The table lists the band gap, ionisation energy and electron affinity of 7 sheets that contain sulfur. All values were calculated with PBE+D3 in SIESTA 5.4.2.

```
crystal	form	band gap (eV)	ionisation energy (eV)	electron affinity (eV)
SiS2	2 layers	3.084	6.2	3.10
GaS	single layer	2.586	6.1	3.53
ZnGa2S4	single layer	1.296	5.1	3.84
LaBiS2O	single layer	0.918	5.3	4.34
Sb2S3	single layer	0.767	5.9	5.12
Bi2S3	parallel, S over S	0.945	6.4	5.45
In2S3	single layer	1.059	6.8	5.72
```

SiS2 has the largest band gap in the table, at 3.084 eV. Sb2S3 has the smallest band gap, at 0.767 eV. In most cases, a larger electron affinity goes with a smaller band gap. There may be exceptions. In2S3 does not fit the trend when compared with LaBiS2O. It has the larger electron affinity of the two (5.72 eV and 4.34 eV). However, its band gap is larger (1.059 eV and 0.918 eV).